# Distance to the site's neighbours and change in volume per atom across point defects in crystals that contain selenium

For 17 point defects in crystals that contain selenium, we calculated the distance to the site's neighbours and change in volume per atom with PBE+D3(BJ) in GPAW, and the results are gathered in the table below.

```
crystal,crystal structure,defect,mean distance to neighbours (Å),change in volume (%)
Mo2TeSe3,Pmm2,16.7% As,2.5381,-2.3
GaInSe2,P-3m1,"Zn-doped, −1.2% biaxial strain in the (0001) plane, cell of 32 atoms",2.4954,-1.8
InSe,P-6m2,"P-doped, cell of 32 atoms",2.5169,-1.2
In4TeSe2S,P3m1,25% P,2.4975,-1.1
HfSe2,CdI2 type,"5.56% P, −3% biaxial strain in the (0001) plane",2.5264,-0.7
GaIn3Se4,P3m1,"S-doped, cell of 32 atoms",2.5367,-0.7
TaSe2,P6_3/mmc,"Cl-doped, cell of 24 atoms",2.5904,-0.5
ZrHfSnSe6,P3m1,"Bi-doped, cell of 36 atoms",3.0347,0.5
GaSe,P6_3/mmc,"Sn-doped, cell of 32 atoms",2.6389,0.8
Al2Se2BrCl,Pmm2,"6.25% Sb, −1.2% biaxial strain in the (001) plane",2.6797,1.0
NbWSe2S2,P3m1,"Ta-doped, cell of 24 atoms",2.5172,1.1
Se,P3_221,3.7% Te,2.6231,1.5
Sn2Se3S,P3m1,"Bi-doped, cell of 24 atoms",2.8685,1.5
GaInTeSe,R3m,14.3% Pb,2.9735,1.9
ZrSnSe2S2,P3m1,"Br-doped, cell of 24 atoms",2.8752,2.2
ZrHfSe2S2,P-3m1,"Te-doped, cell of 24 atoms",2.8713,2.7
MgSe,zinc blende,12.5% I,3.0600,4.5
```

- Crystals with a larger change in volume per atom mostly have a larger distance to the site's neighbours as well, although this is a tendency rather than a strict rule.
- An exception appears with Se with 3.7% Te and Bi-doped ZrHfSnSe6. The distance to the site's neighbours of Se with 3.7% Te is smaller (2.6231 Å, against 3.0347 Å for Bi-doped ZrHfSnSe6), even though Se with 3.7% Te has the larger change in volume per atom (1.5 %, against 0.5 %).
- The largest distance to the site's neighbours in the table belongs to MgSe with 12.5% I (3.0600 Å). The smallest distance to the site's neighbours belongs to Zn-doped GaInSe2 (2.4954 Å).